### Computed change in volume per atom and maximum gap near the Fermi level for carbon-doped crystals

This table holds change in volume per atom and maximum gap near the Fermi level for 17 carbon-doped crystals. The calculations used r2SCAN as implemented in the unnamed plane-wave code.

| crystal | crystal structure | defect | change in volume (%) | max. gap near the Fermi level (eV) |
|---|---|---|---|---|
| AlGaSbAs | Pmm2 | C-doped, cell of 32 atoms | -3.907 | 0.395 |
| Sr6AlGaN6 | P-6 | C-doped, cell of 28 atoms | 1.090 | 0.500 |
| Sc4AlN5 | I4/m | C-doped, cell of 30 atoms | 0.904 | 0.514 |
| AlGa3P2N2 | Cm | C-doped, cell of 32 atoms | 0.171 | 0.628 |
| Sn3N4 | P6_3/m | C-doped, cell of 28 atoms | 1.331 | 0.648 |
| Y2Sc2InN5 | R3m | C-doped, cell of 30 atoms | 0.833 | 0.736 |
| Si5PbN8 | R-3m | C-doped, cell of 28 atoms | 0.649 | 0.924 |
| Mg3N2 | P6_3/mmc | C-doped, cell of 70 atoms | 0.709 | 1.038 |
| SrTiO3 | I4/mcm | C-doped, cell of 40 atoms | 1.760 | 1.288 |
| ScAlGa4N6 | Cm | C-doped, cell of 36 atoms | 0.762 | 1.332 |
| Ga3As2P | I-4m2 | C-doped, cell of 30 atoms | -4.032 | 1.460 |
| AlGa2AsP2 | P3m1 | C-doped, cell of 24 atoms | -5.036 | 1.475 |
| Sc2GaIn2N5 | Cm | C-doped, cell of 30 atoms | 0.898 | 1.540 |
| Ca3LiMgB3N6 | R-3m | C-doped, cell of 28 atoms | 1.398 | 1.550 |
| ZnTe | zinc blende | C-doped, cell of 32 atoms | -1.585 | 1.560 |
| GaN | zinc blende | C-doped, cell of 32 atoms | 0.719 | 2.039 |
| Si3N4 | P6_3/m | C-doped, cell of 28 atoms | 1.356 | 3.138 |

In change in volume per atom, C-doped AlGa2AsP2 sits at the bottom with -5.036 %. C-doped SrTiO3 sits at the top with 1.760 %. The maximum gap near the Fermi level and the change in volume per atom show no clear relation in this table. With 1.550 eV and 1.560 eV, C-doped Ca3LiMgB3N6 and C-doped ZnTe are nearly equal in maximum gap near the Fermi level. Their change in volume per atom is not: 1.398 % versus -1.585 %.